The table below lists the elastic constant C13 and Young's modulus of 6 crystals of space group P4/nmm. I calculated all values with PET-MAD-S 1.6 in UPET.

```
crystal	C13 (GPa)	Young's modulus (GPa)
NbPd	135.39	93
ZrSiO	66.42	283
NaMgP	22.16	86
NaMgAs	18.56	60
NaMgSb	15.53	54
NaMgBi	15.41	45
```

The elastic constant C13 ranges from 15.41 GPa for NaMgBi up to 135.39 GPa for NbPd. A higher Young's modulus tends to come with a higher elastic constant C13 here, although the pattern is not strict. There are exceptions, such as ZrSiO and NbPd: ZrSiO has the higher Young's modulus (283 GPa against 93 GPa), yet its elastic constant C13 is lower (66.42 GPa against 135.39 GPa). I find a steady decrease in the elastic constant C13 along NaMgP 22.16 GPa, NaMgAs 18.56 GPa, NaMgSb 15.53 GPa, NaMgBi 15.41 GPa, a series in which just one element moves down a group.